The table lists the longitudinal speed of sound, minimum optical phonon frequency, transverse speed of sound and elastic constant C44 of 12 crystals that contain nitrogen, calculated with PBE in GPAW 26.7.0.

| crystal | structure | longitudinal speed of sound (km/s) | min. optical phonon at Γ (cm⁻¹) | transverse speed of sound (km/s) | C44 (GPa) |
|---|---|---|---|---|---|
| ScInN2 | R3m | 6.17 | 107.97 | 3.018 | 36 |
| ScInN2 | P3m1 | 6.18 | 120.61 | 3.073 | 48 |
| Hf5SiN8 | F-43m | 6.19 | 50.16 | 3.303 | 110 |
| MgSnN2 | P-4m2 | 6.42 | 195.22 | 3.520 | 89 |
| ZrHfN2 | P4/mmm | 6.74 | 171.97 | 3.902 | 119 |
| YScInN3 | P3m1 | 6.88 | 96.69 | 3.902 | 76 |
| Ti2BrN | P-6m2 | 6.53 | 147.52 | 3.904 | 63 |
| Sc3InN | Pm-3m | 6.66 | 147.22 | 4.113 | 85 |
| Al3P2N | P3m1 | 8.00 | 93.07 | 4.348 | 44 |
| ZrTiN2 | P4/mmm | 8.71 | 218.81 | 5.129 | 137 |
| NbN | I4_1md | 8.73 | 216.68 | 5.356 | 211 |
| Ti4C3N | Pm-3m | 10.21 | 284.58 | 6.244 | 188 |

Ti4C3N had the highest minimum optical phonon frequency, 284.58 cm⁻¹, and Hf5SiN8 the lowest, 50.16 cm⁻¹. On the whole, the minimum optical phonon frequency rose with the elastic constant C44, though not in every case. One exception was Hf5SiN8: its elastic constant C44 was higher than that of ScInN2 (P3m1) (110 GPa against 48 GPa), yet its minimum optical phonon frequency was lower (50.16 cm⁻¹ against 120.61 cm⁻¹).